### Films with (010) faces: density of states near the Fermi level, surface energy and work function

For 9 films with (010) faces, the density of states near the Fermi level, surface energy and work function were computed at the PBEsol level with GPAW. The table gives the results.

```
crystal	crystal structure	film	DOS within 0.2 eV of the Fermi level (states/eV per atom)	surface energy (J/m²)	work function (eV)
ZrHfN2(010)	C2/m	8.0 Å	0.56	3.0	3.3
AgMo(010)	P2_1/m	8.2 Å	0.61	2.0	4.5
ZrHfTiN3(010)	Imm2	8.9 Å	0.46	1.6	2.4
PtIr3(010)	Pmmn	5.8 Å	1.36	3.0	5.6
Zr2GaBi(010)	Amm2	5.9 Å	1.11	1.7	3.9
HfTiSi2(010)	P2_1/m	5.5 Å	0.52	2.1	4.0
Pt2TeSe2S(010)	Cm	7.6 Å	0.57	1.0	5.1
Ta3CN2(010)	Amm2	9.2 Å	0.50	3.5	4.5
CaSn(010)	Cmcm	17.2 Å	0.48	0.5	2.6
```

As the density of states near the Fermi level grows, the work function tends to grow with it, though not in every case. Compare Zr2GaBi(010) and Ta3CN2(010): the density of states near the Fermi level is 1.11 states/eV per atom for Zr2GaBi(010) and 0.50 states/eV per atom for Ta3CN2(010), while the work function is 3.9 eV and 4.5 eV. Against the tendency, the work function of Zr2GaBi(010) is smaller. A similar density of states near the Fermi level does not guarantee a similar work function. ZrHfN2(010) and Pt2TeSe2S(010) have densities of states near the Fermi level of 0.56 states/eV per atom and 0.57 states/eV per atom but work functions of 3.3 eV and 5.1 eV. PtIr3(010) reaches the highest density of states near the Fermi level in the table (1.36 states/eV per atom), while ZrHfTiN3(010) has the lowest (0.46 states/eV per atom).